### Calculated Fermi velocity and density of states near the Fermi level of crystals with the rock-salt structure

The Fermi velocity and density of states near the Fermi level of the 9 crystals with the rock-salt structure in the following table are calculated values, obtained with PBE+SOC as implemented in FLEUR MaX-R8.1. The crystal structures used here had been relaxed beforehand with PBEsol. The column of mean atomic masses is taken from the formulas and does not come from the calculations.

```
crystal  mean Fermi velocity (×10⁵ m/s)  DOS within 0.2 eV of the Fermi level (states/eV per atom)  mean atomic mass (u)
InTe                              9.911                                                       0.46                121.21
LuS                               9.405                                                       0.40                103.52
ZrN                              10.229                                                       0.33                 52.62
ScS                               7.421                                                       0.51                 38.51
NbC                               8.135                                                       0.36                 52.46
LaS                               6.980                                                       0.56                 85.48
InSb                              9.948                                                       0.55                118.29
HfN                              10.738                                                       0.30                 96.25
InP                               7.204                                                       0.53                 72.90
```

The Fermi velocity ranges from 6.980 ×10⁵ m/s for LaS up to 10.738 ×10⁵ m/s for HfN. In general, a higher Fermi velocity goes along with a lower density of states near the Fermi level in this set. This is not without exceptions. InSb, whose Fermi velocity of 9.948 ×10⁵ m/s is higher than that of NbC (8.135 ×10⁵ m/s), has a density of states near the Fermi level of 0.55 states/eV per atom, which is higher than the 0.36 states/eV per atom of NbC. Among the 3 crystals that contain sulfur, the Fermi velocity averages 7.935 ×10⁵ m/s, whereas the others give a mean of 9.361 ×10⁵ m/s.